We calculated the formation energies of 7 crystals of space group Pbca with PBEsol as implemented in VASP, and the table that follows reports the values obtained. The mean atomic mass listed for each crystal follows from its formula alone and does not come from the calculations.

| crystal | mean atomic mass (u) | formation energy (eV/atom) |
|---|---|---|
| TiO2 | 26.62 | -3.16 |
| NbP2O6 | 27.87 | -1.94 |
| GeO2 | 34.88 | -1.73 |
| NbAs2O6 | 37.64 | -1.68 |
| PdS2 | 56.85 | -0.34 |
| NbBi2O6 | 67.43 | -1.78 |
| AuSn2 | 144.80 | -0.18 |

On the whole, the mean atomic mass is higher where the formation energy is higher, even if not every pair of crystals follows this pattern. Not all crystals follow the trend, as NbAs2O6 and NbBi2O6 show. The formation energy is higher for NbAs2O6 (-1.68 eV/atom versus -1.78 eV/atom), but the mean atomic mass of NbAs2O6, 37.64 u, is lower than that of NbBi2O6, 67.43 u. The formation energy of AuSn2, -0.18 eV/atom, is the highest in the set, whereas that of TiO2, -3.16 eV/atom, is the lowest.